Here we turn to 11 crystals that contain oxygen. Their effective electron mass and band gap, as listed in the table, come from calculations with LDA performed in GPAW 26.7.0. Geometries were taken from an earlier relaxation with PBEsol.

<table>
<tr><th>crystal</th><th>electron mass (mₑ)</th><th>band gap (eV)</th></tr>
<tr><td>Au8SO3 (P-42m)</td><td>0.6</td><td>0.382</td></tr>
<tr><td>KCoO2 (R-3m)</td><td>1.3</td><td>0.827</td></tr>
<tr><td>MgZnSnO4 (Imma)</td><td>0.2</td><td>0.881</td></tr>
<tr><td>AlGaCu2O4 (P-3m1)</td><td>0.5</td><td>1.407</td></tr>
<tr><td>GePbO2 (Cmc2_1)</td><td>0.3</td><td>1.445</td></tr>
<tr><td>SnO2 (C222_1)</td><td>0.5</td><td>2.052</td></tr>
<tr><td>NaLiTa2O6 (Fm-3m)</td><td>0.4</td><td>2.206</td></tr>
<tr><td>ScInO3 (R3m)</td><td>0.3</td><td>2.225</td></tr>
<tr><td>SnSiO4 (P2_1)</td><td>0.5</td><td>2.357</td></tr>
<tr><td>Na3NbO8 (I-42m)</td><td>2.1</td><td>2.701</td></tr>
<tr><td>Ba2ZrHfO6 (P4/mmm)</td><td>0.5</td><td>3.206</td></tr>
</table>

Ordering the crystals by band gap does not bring any clear order into their values of effective electron mass.

Calculations with LDA tend to give band gaps smaller than the measured ones.